Zinc vacancies: outward shift of the neighbours, maximum shift of a host atom and defect formation energy

Each row gives outward shift of the neighbours, maximum shift of a host atom and defect formation energy for one of 10 zinc vacancies. The numbers were calculated with PBEsol, using SIESTA.

| crystal | crystal structure | defect | mean outward shift of neighbours (Å) | max. shift of a host atom (Å) | defect formation energy (eV) |
|---|---|---|---|---|---|
| Zn3P2S8 | P-4n2 | Zn vacancy (site 1 of 2), cell of 25 atoms | 0.13 | 0.725 | 2.7 |
| ZnHg3Se2S2 | Pmm2 | Zn vacancy, cell of 31 atoms | −0.16 | 0.353 | 2.9 |
| Zn5HgSe6 | Pm | Zn vacancy (site 1 of 5), cell of 23 atoms | −0.18 | 0.314 | 2.9 |
| MgZnSe2 | R3m | Zn vacancy, cell of 27 atoms | −0.10 | 0.300 | 3.6 |
| ZnBeSe2 | P3m1 | Zn vacancy, cell of 35 atoms | −0.23 | 0.282 | 2.6 |
| ZnHgSe2 | P3m1 | Zn vacancy (site 3 of 3), cell of 35 atoms | −0.08 | 0.225 | 2.9 |
| MgZn2O3 | P3m1 | Zn vacancy (site 2 of 4), cell of 35 atoms | 0.15 | 0.208 | 6.2 |
| MgZn4O5 | R3m | Zn vacancy (site 2 of 4), cell of 29 atoms | 0.17 | 0.182 | 6.0 |
| Zn3CdO4 | P3m1 | Zn vacancy (site 1 of 3), cell of 31 atoms | 0.15 | 0.159 | 5.7 |
| MgZnO2 | R-3m | Zn vacancy, −3% biaxial strain in the (0001) plane, cell of 27 atoms | 0.11 | 0.115 | 5.6 |

The outward shift of the neighbours ranges from −0.23 Å for the Zn vacancy in ZnBeSe2 to 0.17 Å for the Zn vacancy in MgZn4O5. On the whole, the outward shift of the neighbours is larger in crystals whose defect formation energy is higher. The Zn vacancy in MgZnSe2 and the Zn vacancy in Zn3P2S8 go against this tendency. The Zn vacancy in MgZnSe2 has the higher defect formation energy (3.6 eV against 2.7 eV), but its outward shift of the neighbours is smaller (−0.10 Å against 0.13 Å). 5 crystals in the table contain selenium. Their mean outward shift of the neighbours is −0.15 Å, compared with 0.14 Å for the remaining ones. Defect energies are given for atoms exchanged with the pure elements. The defects themselves are neutral.